## Net spin moments per atom across crystals that contain hafnium

Here we have 13 crystals that contain hafnium, and the table gives their net spin moments per atom as we calculate them with PBEsol in CP2K 2026.2. The structures we start from come out of an earlier relaxation with PBE, not with the method used here. One column is not a calculated result: the mean atomic mass, which we read off the formula.

```
crystal     structure  mean atomic mass (u)  net moment per atom (μB)
HfTi2MoO8        P422                    42                     0.167
HfV2O6          P-3m1                    42                     0.222
HfTa2CrN4        P3m1                    81                     0.194
HfCoNiSi2          C2                    70                     0.032
BaSrHfRuO6      F-43m                    60                     0.200
HfTi2VO8         Pmmm                    38                     0.083
Sr2HfRuO6      P4/mcc                    55                     0.000
HfVO4          I4_1md                    49                     0.167
HfVS4              Pc                    60                     0.167
HfCrMoN3         I4mm                    61                     0.000
HfNbCrN3         I4mm                    61                     0.388
BaHfFe2O6          R3                    52                     0.000
Hf3NbFe8         P3m1                    90                     1.069
```

In this table, mean atomic mass and net spin moment per atom don't track each other in any clear way.